**Calculated minimum optical phonon frequency, maximum zone-centre phonon frequency without LO shift, bulk modulus and shear modulus of crystals that contain selenium**

For each of 6 crystals that contain selenium, minimum optical phonon frequency, maximum zone-centre phonon frequency without LO shift, bulk modulus and shear modulus are given. These were obtained with MACE-MPA-0, run in MACE 0.3.16.

```
crystal           min. optical phonon at Γ (cm⁻¹)  max. phonon at Γ, no LO shift (cm⁻¹)  bulk modulus (GPa)  shear modulus (GPa)
Rb4SeS4 (P-43m)                              30.7                                 298.7                  13                 7.01
Cd5TeSeS3 (Imm2)                             30.5                                 253.2                  44                13.73
FeH2SeO5 (C2/c)                              52.9                                3163.3                  45                18.79
V2ZnSe4 (spinel)                            −54.1                                 235.2                  67                20.76
MgPb6Se7 (R-3m)                              22.6                                 228.6                  46                21.38
La8Te3Se3N4 (Pm)                             22.8                                 442.5                  54                24.13
```

At 3163.3 cm⁻¹, the maximum zone-centre phonon frequency without LO shift of FeH2SeO5 is the highest in the table. The lowest is that of MgPb6Se7, at 228.6 cm⁻¹. A higher maximum zone-centre phonon frequency without LO shift mostly goes with a higher minimum optical phonon frequency here. The trend is not followed by V2ZnSe4 and MgPb6Se7. The maximum zone-centre phonon frequency without LO shift of V2ZnSe4 is higher (235.2 cm⁻¹, against 228.6 cm⁻¹ for MgPb6Se7), while the minimum optical phonon frequency of V2ZnSe4, at −54.1 cm⁻¹, is lower than the 22.6 cm⁻¹ of MgPb6Se7. In the phonon table, an imaginary frequency is listed as a negative value. Such a mode means that the structure is unstable as given.